## Computed values of lattice parameter c and density for crystals of the NiAs type

VASP calculations at the SCAN level were carried out for 10 crystals of the NiAs type, and the resulting lattice parameter c and density are tabulated below.

```
crystal,c (Å),density (g/cm³)
SiGe,5.8466,4.71
ZrN,5.4800,7.26
CuPt,4.6967,14.62
HfN,5.3898,14.07
NbCu,4.6564,8.11
NiBi,5.2781,11.66
BeTe,5.9692,5.94
VS,6.0762,5.24
NiSb,5.0962,8.90
SbS,7.9718,5.65
```

Among the crystals listed, CuPt has the highest density, at 14.62 g/cm³, and SiGe the lowest, at 4.71 g/cm³. Crystals with a larger lattice parameter c tend to have a lower density.

An exception is formed by HfN and NbCu: the lattice parameter c of HfN (5.3898 Å) is larger than that of NbCu (4.6564 Å), yet its density (14.07 g/cm³) is higher than that of NbCu (8.11 g/cm³). The tendency is likewise not followed by SbS and SiGe. The larger lattice parameter c is found for SbS (7.9718 Å, compared with 5.8466 Å for SiGe), while the density of SbS, 5.65 g/cm³, is higher than that of SiGe, 4.71 g/cm³. The density is 14.62 g/cm³ for CuPt and 8.11 g/cm³ for NbCu, a clear difference, even though the lattice parameter c is almost the same (4.6967 Å and 4.6564 Å).